Below are the ionisation energy, mean nearest-neighbour distance, band gap and electron affinity of 6 sheets that contain silicon, all computed with LDA using CP2K.

| crystal | form | ionisation energy (eV) | mean nearest-neighbour distance (Å) | band gap (eV) | electron affinity (eV) |
|---|---|---|---|---|---|
| Si2CO2 | 3 layers | 7.61 | 1.6991 | 2.7 | 4.939 |
| CrSiTe3 | single layer | 5.19 | 2.5034 | 0.4 | 4.743 |
| SiP | single layer | 6.05 | 2.2499 | 1.9 | 4.190 |
| SiAs | single layer | 5.46 | 2.3378 | 1.7 | 3.752 |
| SiC | single layer | 5.33 | 1.7652 | 2.5 | 2.793 |
| GeSiC2 | single layer | 5.04 | 1.7786 | 2.3 | 2.703 |

Si2CO2 tops the table in electron affinity with 4.939 eV, while GeSiC2 is at the bottom with 2.703 eV. In most cases, a crystal with a larger electron affinity also has a higher ionisation energy. CrSiTe3 goes against this: its electron affinity is larger than that of SiAs (4.743 eV against 3.752 eV), yet its ionisation energy is lower (5.19 eV against 5.46 eV).